### Results for sheets that contain selenium: mean nearest-neighbour distance and layer spacing

The table lists mean nearest-neighbour distance and layer spacing for 14 sheets that contain selenium, calculated with rev-vdW-DF2 in VASP.

| crystal | form | mean nearest-neighbour distance (Å) | layer spacing (Å) |
|---|---|---|---|
| Sb2Te2Se | 2 layers | 2.95 | 10.01 |
| WMoTe3Se | 3 layers | 2.64 | 6.98 |
| Mo4Se7S | 2 layers | 2.49 | 6.48 |
| BiSbSe3 | 2 layers | 2.88 | 9.59 |
| GeSb2Se4 | parallel, Se over Se | 2.79 | 14.11 |
| ZrSe2 | 2 layers | 2.70 | 6.15 |
| SnSeS | 5 layers | 2.65 | 5.97 |
| GeSnSeS | 4 layers | 2.57 | 5.47 |
| MoSeS | 2 layers | 2.45 | 6.38 |
| BiSb3Te2Se4 | 3 layers | 2.88 | 9.77 |
| MoTeSe | turned 180°, Te over a hollow | 2.61 | 6.88 |
| Sb4Te2Se3S | 2 layers | 2.87 | 9.74 |
| In2TeSe | 3 layers | 2.77 | 8.58 |
| Ge2Sn2Te3Se | 2 layers | 2.80 | 11.88 |

- The mean nearest-neighbour distance spans 2.45 Å (MoSeS) to 2.95 Å (Sb2Te2Se).
- The mean nearest-neighbour distance and the layer spacing tend to rise together, with some exceptions.
- The comparison between BiSbSe3 and GeSb2Se4 breaks the pattern. The mean nearest-neighbour distance is 2.88 Å for BiSbSe3 and 2.79 Å for GeSb2Se4, but the layer spacing of BiSbSe3, 9.59 Å, is smaller than the 14.11 Å found for GeSb2Se4.